## Calculated volume per atom and lattice parameter c of crystals of space group I-42m

The following table contains calculated volume per atom and lattice parameter c for 11 crystals of space group I-42m. All calculations used LAK and were run in VASP 6.6.1.

```
crystal    volume per atom (Å³)    c (Å)
ZnCu2GeS4                 19.45  10.8587
NaLaZr2O6                 13.87   8.3932
KLaNb2O6                  13.35   8.1545
KNb2BiO6                  13.35   8.1730
KYNb2O6                   12.88   8.1349
KScHf2O6                  12.76   8.2278
KScNb2O6                  12.45   8.0429
Zr3HfO8                   11.57  10.5983
ZrHf3O8                   11.36  10.5417
TiSn3O8                   11.24  10.8587
Hf3TiO8                   11.06  10.4948
```

In the series KScNb2O6 8.0429 Å, KYNb2O6 8.1349 Å, KLaNb2O6 8.1545 Å, only one element is replaced by the next heavier member of its group, and the lattice parameter c grows with every substitution. The lattice parameter c and the volume per atom do not appear to be correlated in any obvious way for these crystals. The mean lattice parameter c is 8.1466 Å for the 5 crystals that contain potassium and 10.2909 Å for those that do not.